In this table you will find 8 crystals of space group P4/mmm. I computed their basal-plane Drude plasma energy and Debye temperature with PBE, running Quantum ESPRESSO.

| crystal | basal-plane Drude plasma energy (eV) | elastic Debye temperature (K) |
|---|---|---|
| ZrTiN2 | 7.580 | 757.52 |
| Zr2CN | 5.860 | 710.17 |
| ZrHfN2 | 8.901 | 555.78 |
| Hf2CN | 6.263 | 551.54 |
| IrRu | 9.783 | 493.03 |
| Al2NiRh | 5.250 | 473.56 |
| PdPt | 7.503 | 257.33 |
| AgAu | 8.537 | 179.88 |

Here basal-plane Drude plasma energy and Debye temperature do not follow each other in any obvious way. If I average the Debye temperature over the 4 crystals that contain nitrogen, I get 643.75 K. For the rest the mean is 350.95 K.